# Crystals that contain iodine: calculated density and formation energy

The density and formation energy given here for 10 crystals that contain iodine are results of SevenNet-0+D3(BJ) calculations run in SevenNet.

| crystal | structure | density (g/cm³) | formation energy (eV/atom) |
|---|---|---|---|
| Sb2SeSI2 | Pmc2_1 | 5.59 | -0.5259 |
| Hg3PIO4 | P2_13 | 8.70 | -1.1571 |
| SbI3Cl3F5 | P1 | 3.67 | -1.2461 |
| CsPbI3 | cubic perovskite | 4.78 | -1.2711 |
| ZrHfI8 | P2 | 5.57 | -1.2737 |
| ZrI4 | P2/c | 5.19 | -1.2757 |
| CsSnI2Br | Imma | 4.40 | -1.3221 |
| CsI | rock salt | 3.80 | -1.8053 |
| Cs3I2Br | P4/mmm | 4.52 | -1.8905 |
| LaYI2O2 | Imma | 5.97 | -2.9962 |

Among these crystals, the formation energy is highest for Sb2SeSI2 (-0.5259 eV/atom) and lowest for LaYI2O2 (-2.9962 eV/atom). Sorting by the density gives no clear order in the formation energy. The calculations say nothing about whether each crystal can actually be made. Several of them are hypothetical.